**Films that contain silicon: density of states near the Fermi level, work function and surface energy**

Each row of the table is one of 11 films that contain silicon, and the columns give the density of states near the Fermi level, work function and surface energy. All values come from calculations with PBE, run in Quantum ESPRESSO 7.5.

| crystal | crystal structure | film | DOS within 0.2 eV of the Fermi level (states/eV per atom) | work function (eV) | surface energy (J/m²) |
|---|---|---|---|---|---|
| BaSi(100) | Cmcm | 5.0 Å | 1.2 | 2.308 | 0.651 |
| TiNiSi(010) | Pnma | 7.3 Å | 1.1 | 4.442 | 2.544 |
| MoSiGe(010) | P2_1/m | 5.1 Å | 0.6 | 4.574 | 1.923 |
| TiSi(010) | Pnma | 11.0 Å | 0.6 | 3.935 | 1.918 |
| Si4GePb(11-20) | P3m1 | 4.1 Å | 0.5 | 4.548 | 0.762 |
| ZrNiSi2(010) | Pmn2_1 | 11.4 Å | 0.5 | 3.414 | 2.044 |
| HfPtSi2(100) | Pmn2_1 | 4.1 Å | 0.4 | 4.482 | 1.168 |
| CoNiRuSi6(100) | Imm2 | 5.7 Å | 0.4 | 4.808 | 1.431 |
| CaSi2(11-20) | CdI2 type | 7.8 Å | 0.4 | 3.819 | 0.788 |
| MoSi2(001) | I4/mmm | 11.8 Å | 0.4 | 4.470 | 2.317 |
| PdRuSi4(11-20) | R-3m | 4.0 Å | 0.3 | 4.677 | 1.041 |

The surface energy does not follow the density of states near the Fermi level in any clear way here.